### Films with (0001) faces that contain oxygen, minimum direct gap, ionisation energy and electron affinity

The numbers in this table are calculated, not measured: minimum direct gap, ionisation energy and electron affinity for 15 films with (0001) faces that contain oxygen, from HSE06@PBE runs in GPAW. The structures used here were relaxed with PBEsol first.

```
crystal          crystal structure                     film  minimum direct gap (eV)  ionisation energy (eV)  electron affinity (eV)
SiO2(0001)                  P3_221                   16.4 Å                    5.791                   9.735                    4.00
CO2(0001)                   P3_221                    7.7 Å                    7.753                  10.636                    3.05
In2O3(0001)                   R-3c                    4.8 Å                    2.688                   6.749                    4.06
GeO2(0001)                  P3_121                    9.5 Å                    5.463                   9.606                    4.20
AlGaO3(0001)                   R-3                   17.7 Å                    5.601                   7.938                    2.34
Al3InO6(0001)                    –   9 Å, In at the surface                    3.595                   5.793                    2.20
SnO2(0001)                  P3_121                    6.3 Å                    2.992                   9.197                    6.21
Si7Se2O12(0001)                  –  13 Å, Se at the surface                    3.623                   7.173                    3.55
GaInO3(0001)                   R-3                   18.8 Å                    3.311                   7.480                    4.17
YGa3O6(0001)                     –    9 Å, Y at the surface                    2.978                   3.749                    0.96
YOF(0001)                     R-3m                    6.3 Å                    6.580                   7.603                    1.36
YIn3O6(0001)                     –   10 Å, Y at the surface                    3.517                   4.935                    1.62
Y2O3(0001)                   P-3m1                   17.3 Å                    5.961                   7.525                    1.58
C5S2O8(0001)                     –    8 Å, S at the surface                    3.927                   6.895                    3.04
Ga2O3(0001)                   R-3c                   11.2 Å                    4.580                   8.213                    3.66
```

The minimum direct gap of CO2(0001) is largest in the table at 7.753 eV, while that of In2O3(0001) is smallest at 2.688 eV. There is a general tendency for a higher ionisation energy to come with a larger minimum direct gap. Compare SnO2(0001) with C5S2O8(0001): ionisation energy is 9.197 eV and 6.895 eV, minimum direct gap is 2.992 eV and 3.927 eV. So SnO2(0001) has the higher ionisation energy but the smaller minimum direct gap. With ionisation energy values of 7.480 eV and 7.603 eV, GaInO3(0001) and YOF(0001) are almost level, yet their minimum direct gaps differ clearly (3.311 eV against 6.580 eV). Splitting the table: the 4 crystals that contain indium average 3.278 eV in minimum direct gap, the rest 5.023 eV.